### Minimum direct gap, Young's modulus and lattice parameter c calculated for crystals of space group P312

The following table contains minimum direct gap, Young's modulus and lattice parameter c for 8 crystals of space group P312. The values were calculated with GPAW 26.7.0 at the PBE level.

```
crystal	minimum direct gap (eV)	Young's modulus (GPa)	c (Å)
NaCaLaI6	2.83	18.5	7.1702
PbSbAsO6	2.41	122.5	5.5041
SrMoGeO6	1.96	102.7	5.4053
CaMoGeO6	2.06	114.8	5.0807
MoGePbO6	0.72	96.0	5.3850
NaCaLaBr6	3.64	23.0	6.5857
LaTiBiO6	1.92	119.9	5.2202
BaMoGeO6	1.65	91.9	5.7653
```

Where the Young's modulus is higher, the lattice parameter c is, as a rule, smaller. An exception is formed by PbSbAsO6 and CaMoGeO6: the Young's modulus of PbSbAsO6 (122.5 GPa) is higher than that of CaMoGeO6 (114.8 GPa), yet its lattice parameter c (5.5041 Å) is larger than that of CaMoGeO6 (5.0807 Å). In the series CaMoGeO6 114.8 GPa, SrMoGeO6 102.7 GPa, BaMoGeO6 91.9 GPa, a single element is replaced by the next one down its group, and the Young's modulus falls at each step. For the 3 crystals that contain calcium, the Young's modulus averages 52.1 GPa, whereas the remaining crystals average 106.6 GPa.

Some of these crystals exist only on paper, and calculations of this kind do not show whether all of them can be made.